**Calculated effective electron mass, effective hole mass and band gap for crystals of space group P3m1**

Calculations with PBE+D3 in VASP 6.6.1 were carried out for 9 crystals of space group P3m1. The table lists the resulting effective electron mass, effective hole mass and band gap. Structural relaxation had been done separately, with PBE+D3(BJ). The mean atomic mass listed was obtained from the formula of each crystal.

```
crystal      electron mass (mₑ)  hole mass (mₑ)  band gap (eV)  mean atomic mass (u)
GaIn3Se4                   0.08           0.126           0.35                    91
In4Se3S                    0.08           0.139           0.40                    91
GaInSeS                    0.13           0.247           0.69                    74
Ga4TeSe2S                  0.11           0.261           0.34                    75
Al4Te2SeS                  0.45           0.333           0.88                    59
Ga4SeS3                    0.18           0.346           1.33                    57
SnSeS                      0.32           0.683           0.75                    77
Zn3CdBr2Cl6                0.36           0.895           3.11                    57
ZnCd3Br2Cl6                0.34           0.987           2.87                    65
```

Of the entries, 3 contain indium. Their mean effective electron mass was 0.10 mₑ, against 0.29 mₑ for the others. In most cases, the crystals with the larger effective electron mass also showed the larger band gap. Against the tendency, Al4Te2SeS shows a larger effective electron mass than ZnCd3Br2Cl6 (0.45 mₑ vs. 0.34 mₑ), while its band gap is smaller (0.88 eV vs. 2.87 eV). No conclusion was drawn on whether all listed crystals could be made, since calculations of this kind did not address that, and some were hypothetical.